**Crystals that contain oxygen, Poisson's ratio and band gap**

This table lists the Poisson's ratio and band gap of 12 crystals that contain oxygen, which I calculated with PBE in SIESTA 5.4.2.

```
crystal                    Poisson's ratio  band gap (eV)
BaSnO3 (cubic perovskite)           0.2111          0.000
LaAlO3 (cubic perovskite)           0.2127          3.461
Mg3Cu2O5 (I4/mmm)                   0.2554          0.000
NaLuO2 (I4_1/amd)                   0.2630          3.771
MoO3 (ReO3 type)                    0.2739          0.000
BaTaO3 (cubic perovskite)           0.2767          0.000
Ba2TaSnO6 (Fm-3m)                   0.2777          0.000
SrNbO3 (cubic perovskite)           0.2895          0.000
KAuO2 (P2_1/c)                      0.3137          0.758
Sc2CdO4 (spinel)                    0.3254          2.743
CsAu3O2 (P-3m1)                     0.3357          1.703
PdO (P4_2/mmc)                      0.3964          0.000
```

Knowing the band gap of a crystal in this table tells little about its Poisson's ratio. Of all the crystals here, PdO has the highest Poisson's ratio (0.3964) and BaSnO3 the lowest Poisson's ratio (0.2111).

I used PBE for the band gaps, which usually come out smaller than measured values.